Below you will find 9 crystals with the cubic perovskite structure with their volume per atom and minimum optical phonon frequency, all of them computed with PBE in SIESTA.

```
crystal	volume per atom (Å³)	min. optical phonon at Γ (cm⁻¹)
SiPbO3	10.7	142.7
MoPbO3	13.1	65.6
SrRuO3	12.5	116.7
CaFeH3	8.8	239.1
SrZrO3	14.6	-68.8
LaAlO3	11.2	153.7
SrSnO3	14.1	49.5
BaMoO3	13.5	141.1
CaCuH3	9.5	152.3
```

The minimum optical phonon frequency and the volume per atom mostly move in opposite directions here: when the minimum optical phonon frequency is higher, the volume per atom tends to be smaller. LaAlO3 and SiPbO3 go against this. The minimum optical phonon frequency of LaAlO3 is higher (153.7 cm⁻¹ against 142.7 cm⁻¹), but its volume per atom is larger than that of SiPbO3 (11.2 Å³ against 10.7 Å³).

Keep in mind that volumes from PBE are usually slightly larger than measured, so the densities here are likely a bit too low. Where a phonon frequency in the table is negative, read it as imaginary. The structure is then not stable in this form.